### Density and volume per atom across a set of crystals of the CsCl type

Using UPET with PET-MAD-S 1.6, the density and volume per atom were calculated for 8 crystals of the CsCl type. The table below shows what came out. The mean atomic mass is given for reference. It follows from the formula and is not something the calculations produce.

```
crystal,mean atomic mass (u),density (g/cm³),volume per atom (Å³)
TaRu,141.01,14.93,15.68
PbS,119.63,8.28,23.99
ZrAg,99.55,8.12,20.37
NbRu,96.99,10.14,15.89
InSe,96.90,6.89,23.34
CaIn,77.45,4.57,28.16
VRu,76.01,9.43,13.38
InCl,75.13,4.50,27.73
```

There is a tendency in the table: where the volume per atom is larger, the density is usually lower. It is a tendency, not a strict law, so some crystals may not follow it. We can see an exception when we compare TaRu with VRu. TaRu has the larger volume per atom (15.68 Å³ against 13.38 Å³), and yet its density of 14.93 g/cm³ is higher than the 9.43 g/cm³ of VRu. Although each atom in TaRu takes up more room than in VRu, TaRu is still the denser of the two. This follows from density being the mean atomic mass divided by the volume per atom: the atoms of TaRu are heavier on average, at 141.01 u compared with 76.01 u. It is instructive to compare TaRu with NbRu. Their volume per atom is almost the same (15.68 Å³ and 15.89 Å³), yet the density is 14.93 g/cm³ for TaRu and 10.14 g/cm³ for NbRu. Among these crystals, the volume per atom is largest for CaIn, where it reaches 28.16 Å³. It is smallest for VRu, at 13.38 Å³.